Computed band gaps for crystals that contain scandium

Using LDA in GPAW, we calculated the band gaps of 18 crystals that contain scandium, and the results are collected in the table below. The crystal structures had already been relaxed with r2SCAN before these calculations were made. The mean atomic mass needs no calculation of this kind, as it follows from the formula alone.

| crystal | structure | mean atomic mass (u) | band gap (eV) |
|---|---|---|---|
| LaScAl2O6 | P4/mmm | 33.4 | 1.95 |
| Sc2BC2 | I4/mmm | 24.9 | 0.00 |
| Sc2TiInO6 | R3 | 34.9 | 0.00 |
| ScInAg2S4 | P2/m | 63.0 | 0.74 |
| Sc2In2Sb3F3 | C2 | 74.2 | 0.00 |
| ScTaO4 | Cmc2_1 | 48.3 | 3.51 |
| Y2Sc3InN6 | C2/m | 42.6 | 0.52 |
| Sc2GeTe2Se2 | Imm2 | 82.2 | 0.35 |
| ScAgO2 | R-3m | 46.2 | 2.08 |
| Sc2Al3InCd3O12 | Cm | 38.8 | 1.80 |
| ScAgSi | P-62m | 60.3 | 0.00 |
| Sc2Ti2O7 | Fd-3m | 27.1 | 2.29 |
| ScAlCdTe4 | I-4 | 99.2 | 1.09 |
| ScInBi2O6 | R3 | 67.4 | 2.86 |
| YSc2N3 | C2/m | 36.8 | 0.00 |
| LuScTa2O8 | P2 | 59.2 | 4.02 |
| Sc3GaO6 | R3 | 30.1 | 4.17 |
| Sc5InN6 | C2/m | 35.3 | 0.47 |

Plotting the mean atomic mass against the band gap for these crystals would give a scatter with no clear trend. If the table is split in two, the 9 crystals that contain oxygen average 2.52 eV in band gap, while the remaining ones average 0.35 eV.